We calculated the substitution energy and density of states near the Fermi level of 7 point defects in crystals that contain cobalt with PBEsol, using the unnamed code. The results are given in the table.

```
crystal     crystal structure                      defect  substitution energy (eV)  DOS within 0.4 eV of the Fermi level (states/eV per atom)
MnCo2Si               Heusler  In-doped, cell of 32 atoms                       2.2                                                       0.40
Al4CoNi3               P4/mmm  Fe-doped, cell of 64 atoms                       0.3                                                       0.52
Li4In2CoCu                R3m  Ni-doped, cell of 32 atoms                       0.3                                                       0.54
Fe4CoNi2Pt             P4/mmm   B-doped, cell of 32 atoms                       1.0                                                       0.91
FeCo3                   P-6m2  Ga-doped, cell of 36 atoms                      −0.8                                                       1.16
TaNb2Co3               P4/mmm   V-doped, cell of 24 atoms                       0.0                                                       1.19
TaCo2             cubic Laves  Ir-doped, cell of 24 atoms                      −0.2                                                       1.38
```

Crystals with a higher substitution energy mostly have a lower density of states near the Fermi level. An exception is B-doped Fe4CoNi2Pt. Its substitution energy is higher than that of Fe-doped Al4CoNi3 (1.0 eV against 0.3 eV), but its density of states near the Fermi level is higher: 0.91 states/eV per atom against 0.52 states/eV per atom. The highest density of states near the Fermi level in the table is that of Ir-doped TaCo2, 1.38 states/eV per atom. The lowest is that of In-doped MnCo2Si, 0.40 states/eV per atom.

We consider neutral defects only. The energies assume that atoms are exchanged with the pure elements.